# Calculated lattice parameter b and minimum optical phonon frequency for crystals of space group Imma that contain oxygen

For 7 crystals of space group Imma that contain oxygen, lattice parameter b and minimum optical phonon frequency were calculated with SevenNet-0, using SevenNet. The table gives the results.

```
crystal    b (Å)  min. optical phonon at Γ (cm⁻¹)
MgZnSnO4   6.309                             71.4
ZnCdGeO4   6.191                             59.1
ZnCdSnO4   6.486                             49.1
ZnCdSiO4   5.990                            -28.3
SrPbO3     8.524                            -43.9
TiMnZnO4   6.073                           -104.1
BaHfTi2O7  7.456                           -241.7
```

Sorting by minimum optical phonon frequency does not bring out any clear order in lattice parameter b. No steady trend in minimum optical phonon frequency appears down the group: ZnCdSiO4 -28.3 cm⁻¹, ZnCdGeO4 59.1 cm⁻¹, ZnCdSnO4 49.1 cm⁻¹. Averaged over the 3 crystals that contain cadmium, the minimum optical phonon frequency comes to 26.6 cm⁻¹. Over the others it comes to -79.6 cm⁻¹. In this table, a negative frequency marks an imaginary mode. Such a mode means that the structure is not stable in this form. Some of these crystals exist only on paper. Calculations like these cannot tell which of them can be made.